## Results for crystals that contain gallium: estimated Vickers hardness, formation energy and bulk modulus

The table below lists the estimated Vickers hardness, formation energy and bulk modulus of 15 crystals that contain gallium, calculated with MACE-MPA-0+D3(BJ) in MACE.

<table>
<tr><th>crystal</th><th>structure</th><th>estimated Vickers hardness (GPa)</th><th>formation energy (eV/atom)</th><th>bulk modulus (GPa)</th></tr>
<tr><td>Ga2InN3</td><td>Imm2</td><td>11.69</td><td>−0.4124</td><td>147</td></tr>
<tr><td>Al5GaAs4P2</td><td>Cm</td><td>5.77</td><td>−0.4549</td><td>91</td></tr>
<tr><td>GaAlAs2</td><td>Pmn2_1</td><td>5.45</td><td>−0.3736</td><td>82</td></tr>
<tr><td>Al2Ga4Sb3P3</td><td>Pmm2</td><td>5.13</td><td>−0.2341</td><td>71</td></tr>
<tr><td>Ga6As5N</td><td>P31m</td><td>4.88</td><td>−0.2783</td><td>69</td></tr>
<tr><td>Ga2SbAs</td><td>Pmc2_1</td><td>4.63</td><td>−0.1992</td><td>61</td></tr>
<tr><td>AlGa5Sb2As4</td><td>P1</td><td>4.58</td><td>−0.2446</td><td>64</td></tr>
<tr><td>AlGa2SbAs2</td><td>Imm2</td><td>4.41</td><td>−0.2413</td><td>66</td></tr>
<tr><td>AlGa2InSbP3</td><td>Pm</td><td>4.39</td><td>−0.2554</td><td>72</td></tr>
<tr><td>Al4GaSb4P</td><td>R3m</td><td>4.02</td><td>−0.1373</td><td>64</td></tr>
<tr><td>AlGa5Sb6</td><td>C222</td><td>3.90</td><td>−0.1091</td><td>56</td></tr>
<tr><td>Ga3In2As5</td><td>Cm</td><td>3.89</td><td>−0.2462</td><td>62</td></tr>
<tr><td>GaIn4As5</td><td>R3m</td><td>3.19</td><td>−0.1911</td><td>58</td></tr>
<tr><td>GaIn4Sb2As3</td><td>Cm</td><td>3.02</td><td>−0.1330</td><td>51</td></tr>
<tr><td>GaIn4Sb3As2</td><td>Cm</td><td>2.87</td><td>−0.1017</td><td>49</td></tr>
</table>

The formation energy and the bulk modulus broadly move in opposite directions: crystals with a higher formation energy mostly show a lower bulk modulus. Al2Ga4Sb3P3 and Ga3In2As5 go against this tendency. Al2Ga4Sb3P3 has the higher formation energy (−0.2341 eV/atom against −0.2462 eV/atom), yet its bulk modulus is higher (71 GPa against 62 GPa).